# Change in volume per atom and maximum gap near the Fermi level of iridium-doped crystals

The table below gives the change in volume per atom and maximum gap near the Fermi level of 12 iridium-doped crystals. I calculated all values with r2SCAN+rVV10 in the unnamed code.

\begin{tabular}{lrrrr}
\hline
crystal & crystal structure & defect & change in volume (\%) & max. gap near the Fermi level (eV) \\
\hline
InSe & R3m & Ir-doped, cell of 28 atoms & -1.13 & 0.587 \\
La2MgCoO6 & R-3 & Ir-doped, cell of 40 atoms & 1.86 & 1.202 \\
InP & wurtzite & Ir-doped, cell of 36 atoms & -1.68 & 0.360 \\
WSe2 & P6\_3/mmc & Ir-doped, cell of 24 atoms & 0.51 & 0.215 \\
CdS & zinc blende & Ir-doped, cell of 32 atoms & -1.35 & 0.606 \\
LiLa2FeO6 & R-3 & Ir-doped, cell of 40 atoms & 2.09 & 0.361 \\
HfS2 & CdI2 type & Ir-doped, cell of 27 atoms & -2.37 & 1.320 \\
Zr3Ni3Sb4 & I-43d & Ir-doped, cell of 40 atoms & 1.16 & 0.493 \\
SnS & Pnma & Ir-doped, cell of 32 atoms & -2.11 & 0.433 \\
SrTiO3 & cubic perovskite & Ir-doped, cell of 40 atoms & 0.27 & 1.187 \\
PbTiO3 & P4mm & Ir-doped, cell of 40 atoms & 1.11 & 1.351 \\
Hf3N4 & I-43d & Ir-doped, cell of 28 atoms & 0.86 & 0.456 \\
\hline
\end{tabular}

Of the crystals in the table, Ir-doped PbTiO3 has the largest maximum gap near the Fermi level (1.351 eV) and Ir-doped WSe2 the smallest (0.215 eV). In this table, the change in volume per atom and the maximum gap near the Fermi level show no clear relation to each other. The 4 crystals that contain oxygen have a mean maximum gap near the Fermi level of 1.025 eV, and the others one of 0.559 eV.